Results for films with (111) faces: surface energy and mean nearest-neighbour distance

Here I collect 8 films with (111) faces together with their surface energy and mean nearest-neighbour distance. All values come from my own PBEsol calculations in GPAW 26.7.0.

```
crystal        crystal structure    film  surface energy (J/m²)  mean nearest-neighbour distance (Å)
W(111)                       bcc  10.9 Å                   3.87                                 2.60
Zr3Cd(111)            Cu3Au type  10.1 Å                   1.72                                 3.02
TiZn3(111)            Cu3Au type  17.8 Å                   1.62                                 2.68
Al2Au(111)          antifluorite  17.3 Å                   1.21                                 2.59
Sc3Sn(111)            Cu3Au type   7.7 Å                   1.21                                 3.12
LiGa3(111)            Cu3Au type   9.3 Å                   0.63                                 2.80
Rb2PdCl6(111)              Fm-3m   5.7 Å                   0.08                                 2.55
Cs2TiCl6(111)              Fm-3m  17.6 Å                   0.07                                 2.61
```

If we sort the table by surface energy, Cs2TiCl6(111) comes at one end with 0.07 J/m² and W(111) at the other with 3.87 J/m². If there is a connection between surface energy and mean nearest-neighbour distance in these crystals, the table does not show it clearly.